### Volume per atom, formation energy and density in a set of crystals of space group P2/m

The table below gives the volume per atom, formation energy and density of 10 crystals of space group P2/m, calculated with r2SCAN in GPAW.

| crystal | volume per atom (Å³) | formation energy (eV/atom) | density (g/cm³) |
|---|---|---|---|
| VCuCl2F | 17.96 | -1.46 | 3.78 |
| Al6Cu2Rh | 16.34 | -0.29 | 4.42 |
| VCuBr2F | 20.63 | -1.30 | 4.72 |
| LaYCu2O4 | 16.70 | -2.52 | 5.21 |
| CaIn2C2 | 18.09 | 0.74 | 5.39 |
| CoNiRu2Si8 | 13.86 | -0.32 | 5.44 |
| ScAl2InN4 | 10.14 | -1.11 | 5.52 |
| Al3Ni2Ag | 13.39 | -0.34 | 6.33 |
| W3MoSi8 | 13.47 | -0.34 | 8.96 |
| Ir3WO8 | 10.79 | -1.23 | 11.39 |

Of the crystals listed, VCuBr2F has the largest volume per atom, at 20.63 Å³, and ScAl2InN4 the smallest volume per atom, at 10.14 Å³. Taken as a whole, the table suggests that a smaller volume per atom usually accompanies a higher density. One departure from the trend involves CaIn2C2 and Al6Cu2Rh. The density is 5.39 g/cm³ for CaIn2C2 and 4.42 g/cm³ for Al6Cu2Rh, whereas the volume per atom is 18.09 Å³ and 16.34 Å³ respectively, so the volume per atom of CaIn2C2 is larger despite its higher density. Mean atomic mass decides the comparison here. At 58.75 u for CaIn2C2 and 43.54 u for Al6Cu2Rh, it more than offsets the larger volume per atom of CaIn2C2, which is why CaIn2C2 is denser. VCuBr2F and VCuCl2F also run against the tendency, in that the higher density belongs to VCuBr2F (4.72 g/cm³, against 3.78 g/cm³ for VCuCl2F), while the volume per atom of VCuBr2F, 20.63 Å³, is larger than the 17.96 Å³ found for VCuCl2F. Despite occupying more volume per atom, VCuBr2F is denser than VCuCl2F, since its average atomic mass of 58.66 u exceeds the 40.88 u of VCuCl2F by enough to outweigh the difference in volume. A near match in density, 5.39 g/cm³ for CaIn2C2 and 5.44 g/cm³ for CoNiRu2Si8, does not carry over to the volume per atom, which is 18.09 Å³ and 13.86 Å³ respectively.